# Table of calculated density and volume per atom: crystals that contain zirconium

We calculate the density and volume per atom of 15 crystals that contain zirconium with PBEsol, using the unnamed code, and collect the values in the table below.

| crystal | density (g/cm³) | volume per atom (Å³) |
|---|---|---|
| ZrTaTe2Se2 (P2/m) | 7.6 | 25.02 |
| Zr3WO8 (P-4m2) | 7.6 | 10.65 |
| Zr4NbN5 (R-3m) | 7.6 | 11.51 |
| ZrS2 (I4_1/amd) | 3.7 | 22.99 |
| ZrHfSi4 (P-1) | 6.6 | 16.09 |
| Zr2Si3GeO12 (P2) | 3.3 | 15.04 |
| ZrSiGeSnO8 (Imm2) | 5.8 | 10.55 |
| ZrTi3N4 (Cmmm) | 6.1 | 9.96 |
| Zr2Ta2VN5 (P-6m2) | 10.3 | 10.73 |
| Zr4C3O (Cmmm) | 6.9 | 12.51 |
| Zr2HfTiSe8 (I-42m) | 6.3 | 22.96 |
| ZrTa2Nb3N6 (Amm2) | 10.6 | 10.63 |
| BaSrZrTiO6 (P4_2/mmc) | 5.8 | 13.19 |
| ZrNb3B8 (P6/mmm) | 6.8 | 9.32 |
| ZrVGe2 (P4/mmm) | 6.7 | 17.72 |

In this table, the volume per atom and the density show no clear relation. The density depends on two quantities only: the mean atomic mass and the volume per atom. Their quotient, in u per Å³, times 1.6605 yields g/cm³. The 3 crystals that contain tantalum have a mean density of 9.5 g/cm³, the others a mean of 6.1 g/cm³.